**Films with (110) faces compared by surface energy, work function and density of states near the Fermi level**

Here we collect calculated surface energy, work function and density of states near the Fermi level for 9 films with (110) faces. The calculations used PBEsol and were run in VASP.

| crystal | crystal structure | film | surface energy (J/m²) | work function (eV) | DOS within 0.2 eV of the Fermi level (states/eV per atom) |
|---|---|---|---|---|---|
| Al2CoAg(110) | P4/mmm | 6.0 Å | 1.67 | 4.78 | 0.7 |
| AlWAs(110) | I4mm | 7.0 Å | 1.97 | 4.19 | 0.7 |
| NiCu(110) | CsCl type | 7.9 Å | 2.03 | 5.03 | 1.4 |
| TaNiSi(110) | half-Heusler | 9.9 Å | 2.06 | 4.80 | 0.4 |
| CdAgSb(110) | half-Heusler | 4.6 Å | 0.59 | 4.08 | 0.2 |
| NbNiSi(110) | half-Heusler | 4.0 Å | 2.24 | 4.39 | 1.3 |
| MgZrInRu(110) | P4mm | 4.6 Å | 1.38 | 4.15 | 0.7 |
| Nb6C5(110) | C2/m | 13.5 Å | 3.02 | 3.36 | 0.4 |
| NbWGe4(110) | C2/m | 6.2 Å | 1.88 | 4.79 | 0.6 |

We see no clear trend connecting the surface energy to the density of states near the Fermi level here. The surface energy ranges from 0.59 J/m² for CdAgSb(110) to 3.02 J/m² for Nb6C5(110).